This table gives calculated mean nearest-neighbour distance and formation energy of 10 crystals that contain phosphorus. The calculations were done with PBEsol in Quantum ESPRESSO 7.5. Mean atomic masses are taken from the formulas, not from the calculations.

```
crystal      structure  mean nearest-neighbour distance (Å)  formation energy (eV/atom)  mean atomic mass (u)
LaYP2O8          I-4m2                                1.687                      -3.092                  34.8
BaMgAg2P2O8      P-3m1                                1.795                      -2.148                  40.5
LiMnPO4        P-42_1m                                1.688                      -2.108                  22.4
Hg3PClO4         P2_13                                1.914                      -1.190                  81.4
Mg3AsP            Cmme                                2.605                      -0.455                  35.8
Ca2LaPC           P4mm                                2.466                      -0.449                  52.4
Ga5P4N            Imm2                                2.198                      -0.349                  48.7
CsW2P2          I4/mmm                                2.709                      -0.272                 112.5
In5Sb2As2P         R3m                                2.658                      -0.117                  99.8
Ga2InSb2P        I-4m2                                2.563                      -0.106                  88.1
```

Most crystals with a higher formation energy also have a larger mean nearest-neighbour distance, with some exceptions. Ga5P4N and Mg3AsP go against this. Ga5P4N has the higher formation energy (-0.349 eV/atom against -0.455 eV/atom), yet its mean nearest-neighbour distance, 2.198 Å, is smaller than that of Mg3AsP, 2.605 Å. No crystal in the table exceeds the mean nearest-neighbour distance of CsW2P2, 2.709 Å, and none falls below that of LaYP2O8, 1.687 Å.